For 12 crystals that contain oxygen, the table gives the mean nearest-neighbour distance, Young's modulus and Debye temperature. These are calculated values, obtained with MACE-MPA-0 in MACE.

| crystal | structure | mean nearest-neighbour distance (Å) | Young's modulus (GPa) | elastic Debye temperature (K) |
|---|---|---|---|---|
| Mg3ZnO4 | Cmmm | 2.123 | 238.61 | 730.2 |
| TiV7O16 | P1 | 1.844 | 164.69 | 577.9 |
| MgAl4HgO8 | F-43m | 1.967 | 186.51 | 562.0 |
| ReWMoO9 | P3m1 | 1.873 | 201.20 | 496.1 |
| Mg2ZnGeO4 | P2/m | 2.147 | 126.26 | 473.6 |
| MgTi4MnO8 | F-43m | 2.018 | 92.45 | 422.1 |
| HfTi2NbO8 | P2 | 1.983 | 98.66 | 370.8 |
| LaWO4 | Cmmm | 2.064 | 132.49 | 356.1 |
| LiNbSO | Pmm2 | 2.113 | 71.91 | 349.6 |
| ZrHfO4 | I-4m2 | 2.089 | 105.62 | 337.6 |
| HfTi2Si3O12 | P1 | 1.690 | 45.64 | 324.4 |
| Sr3SiO | Imma | 2.667 | 78.86 | 316.7 |

We find no clear connection between the mean nearest-neighbour distance and the Debye temperature of these crystals. The mean nearest-neighbour distance hardly differs between Mg3ZnO4 (2.123 Å) and Mg2ZnGeO4 (2.147 Å). Their Debye temperatures, however, are quite different, 730.2 K against 473.6 K.

Whether all of these crystals can be made is not something these calculations reveal. Some exist only on paper.